The 8 point defects in crystals that contain niobium in the table below are compared by their maximum atomic spin moment, outward shift of the neighbours and defect formation energy. Every entry is a calculated value, obtained with r2SCAN as implemented in VASP.

```
crystal,crystal structure,defect,max. spin moment of an atom (μB),mean outward shift of neighbours (Å),defect formation energy (eV)
NbFeO4,P2/c,"Fe vacancy, cell of 23 atoms",4.062,0.174,7.2
NbFeSb,half-Heusler,"Nb vacancy, cell of 23 atoms",1.940,-0.020,2.8
TaNbV2O8,Cmm2,"V vacancy (site 2 of 2), cell of 23 atoms",1.174,0.178,5.1
NbAlO4,I-4m2,"Al-on-Nb antisite, cell of 30 atoms",0.625,-0.020,3.4
K2TaNbO6,Fm-3m,"Nb vacancy, cell of 39 atoms",0.529,0.106,18.8
Li7NbO6,R3,"Li vacancy (site 2 of 3), cell of 27 atoms",0.473,0.151,4.0
LuNbO4,P2/c,"Lu vacancy, cell of 23 atoms",0.451,0.179,15.2
RbNbO3,Amm2,"Rb vacancy, cell of 29 atoms",0.108,0.007,4.9
```

Read row by row, the table suggests that the outward shift of the neighbours mostly follows the defect formation energy upward. One departure from the rule concerns the Nb vacancy in K2TaNbO6 and the V vacancy in TaNbV2O8. Although the Nb vacancy in K2TaNbO6 has the higher defect formation energy (18.8 eV, compared with 5.1 eV), its outward shift of the neighbours of 0.106 Å is smaller than the 0.178 Å of the V vacancy in TaNbV2O8. These energies describe neutral defects, where atoms are exchanged with the pure elements.